For 9 crystals that contain bismuth, the maximum zone-centre phonon frequency without LO shift, longitudinal speed of sound, density of states near the Fermi level and elastic constant C33 were calculated with LDA using CP2K and are given below.

| crystal | max. phonon at Γ, no LO shift (cm⁻¹) | longitudinal speed of sound (km/s) | DOS within 0.2 eV of the Fermi level (states/eV per atom) | C33 (GPa) |
|---|---|---|---|---|
| Ga2InBi2P (I-4m2) | 293 | 3.459 | 0.1 | 76 |
| AlIn2Bi3 (P3m1) | 281 | 3.096 | 0.0 | 76 |
| GeBi2Te2Se2 (R-3m) | 167 | 3.241 | 0.4 | 74 |
| GeBi2Se4 (R-3m) | 201 | 3.219 | 0.4 | 78 |
| CoBi (NiAs type) | 223 | 4.121 | 0.9 | 198 |
| Al2InBiAs2 (P3m1) | 337 | 3.947 | 0.2 | 104 |
| GaIn2BiP2 (P3m1) | 346 | 4.126 | 0.0 | 115 |
| Al2GaBiAs2 (P3m1) | 366 | 4.487 | 0.0 | 126 |
| GaIn2Bi2P (I-4m2) | 279 | 3.430 | 0.1 | 71 |

CoBi has the highest elastic constant C33 in the table at 198 GPa, while GaIn2Bi2P has the lowest at 71 GPa. In most cases, the elastic constant C33 is higher where the longitudinal speed of sound is higher. GaIn2Bi2P departs from this trend: its longitudinal speed of sound of 3.430 km/s exceeds the 3.096 km/s of AlIn2Bi3, yet its elastic constant C33 of 71 GPa is lower than the 76 GPa of AlIn2Bi3.